The table below lists the elastic constant C13, transverse speed of sound, elastic constant C11 and formation energy of 7 crystals of three elements, calculated with LDA in SIESTA 5.4.2.

| crystal | C13 (GPa) | transverse speed of sound (km/s) | C11 (GPa) | formation energy (eV/atom) |
|---|---|---|---|---|
| TiMoN2 (P-3m1) | 203 | 5.642 | 590.5 | -1.6682 |
| ScInN2 (P4/mmm) | 130 | 4.321 | 399.4 | -1.3088 |
| InAlSb2 (P3m1) | 29 | 2.279 | 92.5 | -0.1132 |
| LiInS2 (P3m1) | 24 | 2.094 | 74.2 | -0.9883 |
| SrMg2Bi2 (P-3m1) | 23 | 2.080 | 77.3 | -0.6711 |
| In2BiP (P-4m2) | 41 | 1.759 | 80.7 | -0.0041 |
| Sn2SbCl (P-6m2) | 41 | 1.556 | 60.3 | -0.4144 |

A higher formation energy mostly goes together with a lower transverse speed of sound in this table. One departure from the trend concerns InAlSb2 and SrMg2Bi2. With a formation energy of -0.1132 eV/atom, InAlSb2 lies above SrMg2Bi2 at -0.6711 eV/atom, but its transverse speed of sound, 2.279 km/s, is higher than that of SrMg2Bi2, 2.080 km/s. The formation energy ranges from -1.6682 eV/atom for TiMoN2 to -0.0041 eV/atom for In2BiP.